Volume per atom and bulk modulus: results for crystals of two elements

This table covers 13 crystals of two elements. Listed are volume per atom and bulk modulus, calculated at the r2SCAN+SOC level with the unnamed code.

```
crystal              volume per atom (Å³)  bulk modulus (GPa)
TaIr3 (Cu3Au type)                   14.8              348.33
TaC (rock salt)                      11.1              340.22
NbN (rock salt)                      10.7              324.82
RuSi (CsCl type)                     12.4              282.23
MoO3 (ReO3 type)                     13.6              231.43
AlRu (CsCl type)                     13.3              220.84
TaZn2 (cubic Laves)                  14.5              168.97
Al2Mo (P6/mmm)                       15.0              166.07
NbZn2 (cubic Laves)                  14.7              156.12
HfZn2 (cubic Laves)                  16.1              122.56
InP (rock salt)                      20.7               85.68
LuIn3 (Cu3Au type)                   23.7               62.49
GeO2 (P4_12_12)                      14.7               20.52
```

Bulk modulus generally runs against volume per atom: crystals whose volume per atom is larger mostly have a lower bulk modulus. The tendency does not hold for TaIr3 and AlRu. With volume per atom values of 14.8 Å³ and 13.3 Å³, the bulk modulus of TaIr3 is higher: 348.33 GPa against 220.84 GPa.